# Density of states near the Fermi level and change in volume per atom in a set of niobium-doped crystals

All 6 niobium-doped crystals in the table were run with rev-vdW-DF2 in CP2K, and the columns give density of states near the Fermi level and change in volume per atom.

```
crystal    crystal structure                      defect  DOS within 0.4 eV of the Fermi level (states/eV per atom)  change in volume (%)
TiWSe4                 P-6m2  Nb-doped, cell of 24 atoms                                                       0.45                 1.078
PtMoTe4                P-6m2  Nb-doped, cell of 24 atoms                                                       0.46                 0.136
TaSnSe4                P-3m1  Nb-doped, cell of 24 atoms                                                       0.36                 0.070
ZrSi2                   Cmcm  Nb-doped, cell of 30 atoms                                                       0.29                −1.024
TiSnSe2S2               P2/m  Nb-doped, cell of 24 atoms                                                       0.33                −1.796
Bi                      R-3m  Nb-doped, cell of 32 atoms                                                       0.46                −4.129
```

Of all entries, Nb-doped TiWSe4 shows the largest change in volume per atom, 1.078 %, and Nb-doped Bi the smallest, −4.129 %. For these crystals, knowing the change in volume per atom tells you little about the density of states near the Fermi level.